# Crystals that contain indium and their calculated elastic constant C12 and formation energy

For 13 crystals that contain indium, the elastic constant C12 and formation energy were calculated with PBE using VASP, and the results are collected in the table below. It should be kept in mind that the mean atomic mass follows from the formula and is therefore not an outcome of the calculations.

| crystal | structure | mean atomic mass (u) | C12 (GPa) | formation energy (eV/atom) |
|---|---|---|---|---|
| InH2F | P4/mmm | 34 | 13 | -0.61 |
| InBi | zinc blende | 162 | 25 | 0.01 |
| ZnAlInSe4 | I-4 | 75 | 29 | -0.71 |
| Al2In3As4P | R3m | 73 | 36 | -0.32 |
| Al2GaInN4 | P-4m2 | 37 | 49 | -0.74 |
| InAg3 | Cu3Au type | 110 | 73 | -0.04 |
| Y3In2N5 | R-3m | 57 | 97 | -0.93 |
| ScInN2 | R-3m | 47 | 104 | -0.77 |
| Sc4InN5 | I4/m | 36 | 104 | -1.44 |
| YSc2InN4 | I-4m2 | 44 | 106 | -1.25 |
| ScGa2InO6 | P-3m1 | 40 | 134 | -2.20 |
| Zn2In2O5 | P6_3/mmc | 49 | 135 | -1.44 |
| AlGaIn2O6 | P-6m2 | 42 | 137 | -1.99 |

- Among these crystals, the elastic constant C12 is highest for AlGaIn2O6 (137 GPa) and lowest for InH2F (13 GPa).
- Crystals with a higher elastic constant C12 tend to have a lower formation energy, although the relation is not strict.
- The tendency does not hold for InAg3 and ZnAlInSe4. The elastic constant C12 is 73 GPa for InAg3 and 29 GPa for ZnAlInSe4, but the formation energy of InAg3, -0.04 eV/atom, is higher than the -0.71 eV/atom of ZnAlInSe4.
- The mean elastic constant C12 is 135 GPa for the 3 crystals that contain oxygen and 64 GPa for those that do not.